# Computed density of states near the Fermi level and Fermi velocity across crystals of three elements

Calculated with PBE+rVV10L in VASP, the density of states near the Fermi level and Fermi velocity of 8 crystals of three elements are collected in the table below. Relaxation of the crystal structures had been carried out with PBEsol beforehand. Unlike the other columns, the mean atomic mass is taken from the formula rather than calculated.

\begin{tabular}{lrrrr}
\hline
crystal & structure & mean atomic mass (u) & DOS within 0.2 eV of the Fermi level (states/eV per atom) & mean Fermi velocity (×10⁵ m/s) \\
\hline
WSiC2 & R3m & 59 & 0.4 & 3.4 \\
MgNi2Sn & Heusler & 65 & 0.5 & 6.6 \\
Ta2CoRu & P4/mmm & 130 & 1.0 & 2.9 \\
CrAlMo & I4mm & 58 & 0.9 & 2.8 \\
Ni2BiAs & P-6m2 & 100 & 0.6 & 5.6 \\
Si2GeC & R3m & 35 & 0.2 & 8.2 \\
WMoN2 & P-3m1 & 77 & 0.4 & 7.4 \\
NiPtS2 & P-3m1 & 79 & 0.6 & 3.4 \\
\hline
\end{tabular}

At the top of the Fermi velocity range sits Si2GeC with 8.2 ×10⁵ m/s. At the bottom is CrAlMo with 2.8 ×10⁵ m/s. Where density of states near the Fermi level is higher, Fermi velocity is usually lower. One exception: MgNi2Sn has the higher density of states near the Fermi level (0.5 states/eV per atom against 0.4 states/eV per atom for WSiC2), yet its Fermi velocity (6.6 ×10⁵ m/s) is higher than that of WSiC2 (3.4 ×10⁵ m/s).